**Table of maximum shift of a host atom and defect formation energy for point defects in crystals that contain magnesium**

Below are the maximum shift of a host atom and defect formation energy of 16 point defects in crystals that contain magnesium. The calculations used SevenNet-0+D3(BJ) as implemented in SevenNet.

| crystal | crystal structure | defect | max. shift of a host atom (Å) | defect formation energy (eV) |
|---|---|---|---|---|
| MgPbO2 | P4mm | Pb vacancy, cell of 31 atoms | 1.12 | 2.983 |
| Mg3Zn2O5 | C2/m | Mg-on-Zn antisite, cell of 30 atoms | 0.04 | −2.946 |
| Mg3AlGaO6 | R3m | Al interstitial, cell of 45 atoms | 1.30 | 1.608 |
| KMgF3 | cubic perovskite | Mg vacancy, cell of 39 atoms | 0.16 | 12.220 |
| MgZn4CdO6 | Cm | F interstitial, cell of 25 atoms | 0.22 | −0.788 |
| Mg2TiGeO6 | R3 | Mg vacancy (site 2 of 2), cell of 39 atoms | 0.14 | 8.494 |
| MgCl2 | CdI2 type | Cl interstitial, +1% biaxial strain in the (0001) plane, cell of 73 atoms | 0.47 | 3.958 |
| Mg3ZnO4 | Pm-3m | Mg vacancy, cell of 31 atoms | 0.12 | 7.656 |
| MgZnO2 | P3m1 | O vacancy (site 5 of 6), cell of 47 atoms | 0.12 | 6.135 |
| MgZnSeS | P3m1 | Mg vacancy (next to 1 S and 3 Se), cell of 47 atoms | 0.32 | 4.202 |
| MgZnAl2Ga2O8 | Imm2 | Mg-on-Ga antisite, cell of 28 atoms | 0.07 | −0.156 |
| MgHgSe2 | P3m1 | Mg interstitial, cell of 37 atoms | 3.10 | −0.809 |
| MgZnSn2O6 | R3 | Zn-on-Sn antisite (site 2 of 2), cell of 40 atoms | 0.21 | 3.927 |
| Mg5ZnO6 | C2/m | O vacancy (next to 5 Mg and 1 Zn), cell of 35 atoms | 0.58 | 6.811 |
| MgTe | wurtzite | Mg vacancy, cell of 35 atoms | 0.32 | 2.198 |
| MgGeN2 | P3m1 | N vacancy (next to 3 Ge and 1 Mg), +2% biaxial strain in the (0001) plane, cell of 35 atoms | 0.08 | 2.057 |

Knowing the defect formation energy of a crystal in this table tells little about its maximum shift of a host atom. The Mg interstitial in MgHgSe2 has the largest maximum shift of a host atom in the table, 3.10 Å, and the Mg-on-Zn antisite in Mg3Zn2O5 has the smallest maximum shift of a host atom, 0.04 Å. Each defect is neutral, and its energy is taken relative to the pure elements, with which atoms are exchanged.